**Films with (100) faces and their calculated ionisation energy, minimum direct gap and mean nearest-neighbour distance**

The table below lists 11 films with (100) faces with their ionisation energy, minimum direct gap and mean nearest-neighbour distance. All of these values come from PBEsol calculations run in VASP.

```
crystal          crystal structure    film  ionisation energy (eV)  minimum direct gap (eV)  mean nearest-neighbour distance (Å)
Ba2PbAs2(100)               Cmc2_1   6.7 Å                   3.434                      0.5                                 2.93
Te8Se(100)                      C2   7.4 Å                   4.851                      0.9                                 2.76
Hg3Te2Se(100)                I-4m2   4.5 Å                   5.054                      1.0                                 2.67
GaIn2As3(100)                 Imm2   4.2 Å                   5.136                      1.6                                 2.47
Cd3TeSeS(100)                 Imm2   8.7 Å                   5.415                      1.2                                 2.57
Al4InAs2P3(100)               Imm2   4.0 Å                   5.561                      1.8                                 2.34
Cd2TeSe(100)                Pmn2_1   4.4 Å                   5.720                      2.2                                 2.62
CdHgS2(100)                 Pca2_1  10.8 Å                   5.722                      0.9                                 2.47
HfSnS4(100)                   P2_1  12.4 Å                   6.483                      0.6                                 2.45
TiO2(100)                 I4_1/amd   7.5 Å                   7.207                      2.8                                 1.85
MgTaNbO6(100)              P-42_1m   4.7 Å                   7.994                      3.1                                 1.88
```

Of all the crystals here, Ba2PbAs2(100) has the largest mean nearest-neighbour distance, at 2.93 Å, and TiO2(100) has the smallest, at 1.85 Å. In general, a larger mean nearest-neighbour distance comes with a lower ionisation energy in this table, with some exceptions. Not every pair fits. For Cd2TeSe(100) the mean nearest-neighbour distance is 2.62 Å and for GaIn2As3(100) it is 2.47 Å, so Cd2TeSe(100) is ahead there. Its ionisation energy, however, is higher: 5.720 eV for Cd2TeSe(100), 5.136 eV for GaIn2As3(100).